Here are minimum direct gap, ionisation energy and electron affinity for 11 films with (100) faces. All values come from r2SCAN calculations run in VASP. Before these calculations, all structures had been relaxed with PBE.

| crystal | crystal structure | film | minimum direct gap (eV) | ionisation energy (eV) | electron affinity (eV) |
|---|---|---|---|---|---|
| VAlO4(100) | I-4m2 | 7.4 Å | 1.705 | 8.4 | 6.82 |
| Si2C(100) | Imm2 | 9.7 Å | 0.892 | 5.6 | 4.90 |
| CoSbS(100) | Pmn2_1 | 3.6 Å | 0.386 | 5.0 | 4.64 |
| MgBe2Pb2S5(100) | C2/m | 6.4 Å | 1.791 | 5.6 | 4.56 |
| In5AsP4(100) | I-4m2 | 6.4 Å | 1.288 | 5.3 | 4.47 |
| Cs2SnCl6(100) | Fm-3m | 15.2 Å | 3.076 | 7.5 | 4.44 |
| Al2CO(100) | Ima2 | 7.9 Å | 0.728 | 5.0 | 4.35 |
| AgInTe2(100) | P-42_1m | 14.7 Å | 1.121 | 5.4 | 4.23 |
| TiSiO4(100) | Pmn2_1 | 8.5 Å | 2.549 | 6.6 | 4.01 |
| Al2O3(100) | C2/m | 5.8 Å | 4.935 | 7.3 | 2.45 |
| ScAlO3(100) | C2/m | 12.5 Å | 4.948 | 6.8 | 2.02 |

In most cases the crystal with the larger minimum direct gap also has the higher ionisation energy. ScAlO3(100) and VAlO4(100) don't fit this. The minimum direct gap of ScAlO3(100) is larger (4.948 eV vs. 1.705 eV), but its ionisation energy of 6.8 eV is lower than the 8.4 eV of VAlO4(100). Mean minimum direct gap: 2.973 eV for the 5 crystals that contain oxygen, 1.426 eV for all others.